Calculated lattice parameter c, volume per atom and density for crystals of space group P6_3mc that contain nickel

The table below lists the lattice parameter c, volume per atom and density of 6 crystals of space group P6_3mc that contain nickel, all calculated with r2SCAN in the unnamed code.

```
crystal  c (Å)  volume per atom (Å³)  density (g/cm³)
SrNiO3   4.767                  12.0             5.39
TaNiGe   5.941                  14.4            12.04
NbNiGe   5.982                  14.5             8.59
HfNiGe   6.481                  15.5            11.06
ZrNiGe   6.573                  15.9             7.76
La7Ni3   6.525                  28.4             6.70
```

ZrNiGe has the largest lattice parameter c here, 6.573 Å, while SrNiO3 has the smallest lattice parameter c, 4.767 Å. The lattice parameter c and the volume per atom mostly rise together here. Not every pair fits. ZrNiGe has a lattice parameter c of 6.573 Å and La7Ni3 one of 6.525 Å, so the lattice parameter c of ZrNiGe is larger, but the volume per atom of ZrNiGe is smaller: 15.9 Å³, compared with 28.4 Å³ for La7Ni3.